We report the calculated gap between filled and empty levels and maximum atomic spin moment of 9 point defects in crystals that contain germanium. All values come from r2SCAN runs in VASP. The structures used here were obtained from an earlier relaxation with PBE.

\begin{tabular}{lrrrr}
\hline
crystal & crystal structure & defect & gap between filled and empty levels (eV) & max. spin moment of an atom (μB) \\
\hline
ZrHfGe2O8 & I-4 & Ge vacancy (site 1 of 2), cell of 23 atoms & 1.21 & 0.7 \\
Li2GeTeO6 & R3 & Ge vacancy, cell of 39 atoms & 0.00 & 0.5 \\
Si2GeO6 & C2 & Al-doped, cell of 36 atoms & 0.04 & 0.2 \\
HfGeO4 & Cmmm & 25\% N & 0.45 & 0.6 \\
BaHgGeSe4 & Ama2 & B-doped, cell of 28 atoms & 0.34 & 0.3 \\
SiGe & P-6m2 & Fe-doped, cell of 36 atoms & 0.00 & 3.1 \\
Mg2GeSnO6 & R3 & Mg vacancy (site 1 of 2), cell of 39 atoms & 0.10 & 0.3 \\
Mg2GeSnN4 & Pc & 12.5\% C & 0.94 & 0.4 \\
Zr2SiGeO8 & I-4 & Zr vacancy (site 1 of 2), cell of 23 atoms & 0.00 & 0.6 \\
\hline
\end{tabular}

For the 3 crystals that contain silicon, the gap between filled and empty levels averages 0.01 eV, compared with 0.51 eV for the rest. No consistent trend connects the gap between filled and empty levels with the maximum atomic spin moment here.